The elastic constant C11, effective electron mass and shear modulus of crystals with the Heusler structure

The values in the table below are the elastic constant C11, effective electron mass and shear modulus of 14 crystals with the Heusler structure, calculated with PBEsol using VASP 6.6.1.

| crystal | C11 (GPa) | electron mass (mₑ) | shear modulus (GPa) |
|---|---|---|---|
| Cs2HgSe | 22.17 | 0.281 | 8.27 |
| Cs2HgS | 24.83 | 0.293 | 8.48 |
| CsK2P | 26.52 | 0.166 | 8.80 |
| Cs2BrCl | 33.73 | 0.315 | 9.24 |
| KNa2As | 37.81 | 0.066 | 14.53 |
| CsNa2Sb | 38.82 | 0.269 | 9.77 |
| KNa2P | 42.03 | 0.120 | 15.15 |
| CsNa2As | 42.66 | 0.074 | 4.02 |
| NaLi2Sb | 52.42 | 0.265 | 24.88 |
| KLi2Sb | 58.98 | 0.473 | 16.15 |
| NaLi2As | 64.03 | 0.289 | 26.95 |
| NaLi2P | 73.84 | 0.308 | 30.07 |
| Ba2AuP | 84.23 | 0.129 | 25.12 |
| Sr2AuP | 108.73 | 0.132 | 30.56 |

In this set of crystals, knowing the shear modulus tells you little about the effective electron mass. If you separate out the 4 crystals that contain lithium, their mean effective electron mass is 0.334 mₑ, against 0.184 mₑ for the remaining ones.